Below are band gaps of 6 crystals of space group Pmmm that contain oxygen, calculated with revTPSS using VASP. The structures used here had earlier been relaxed with r2SCAN. Unlike the other columns, the mean atomic mass needs no calculation beyond the formula.

| crystal | mean atomic mass (u) | band gap (eV) |
|---|---|---|
| HfTi2TaO8 | 48.6 | 0.0 |
| GeSnO4 | 42.6 | 1.1 |
| HfTi2MoO8 | 41.5 | 0.0 |
| HfTi2NbO8 | 41.3 | 0.0 |
| TiGeO4 | 30.7 | 1.6 |
| SiGeO4 | 27.5 | 3.4 |

For the 3 entries that contain germanium, the mean band gap comes to 2.0 eV, while the rest come to 0.0 eV. Crystals with a larger band gap mostly have a lower mean atomic mass. Compare GeSnO4 with HfTi2NbO8. GeSnO4 has the larger band gap, 1.1 eV against 0.0 eV, and still its mean atomic mass of 42.6 u is higher than the 41.3 u of HfTi2NbO8.